For 7 films with (010) faces that contain oxygen, the ionisation energy, mean nearest-neighbour distance and minimum direct gap were calculated with PBE in VASP and collected in the table below.

\begin{tabular}{lrrrrr}
\hline
crystal & crystal structure & film & ionisation energy (eV) & mean nearest-neighbour distance (Å) & minimum direct gap (eV) \\
\hline
YTaO4(010) & C2/c & 11.1 Å & 7.070 & 1.949 & 3.75 \\
Ta2O5(010) & Cmmm & 13.1 Å & 5.603 & 1.943 & 1.95 \\
CaV2O6(010) & C2/m & 7.3 Å & 7.225 & 1.764 & 2.90 \\
Cd2SiO4(010) & Pbam & 9.7 Å & 5.228 & 1.929 & 0.57 \\
AlInCu2O4(010) & C2/m & 4.6 Å & 4.765 & 1.864 & 0.40 \\
TeO2(010) & P2\_12\_12\_1 & 5.1 Å & 5.860 & 1.870 & 3.10 \\
NbVO5(010) & Cm & 5.6 Å & 7.110 & 1.737 & 2.12 \\
\hline
\end{tabular}

A higher ionisation energy mostly went together with a larger minimum direct gap. The tendency did not hold for CaV2O6(010) and YTaO4(010). With a higher ionisation energy (7.225 eV against 7.070 eV), CaV2O6(010) nevertheless had the smaller minimum direct gap of the two (2.90 eV against 3.75 eV).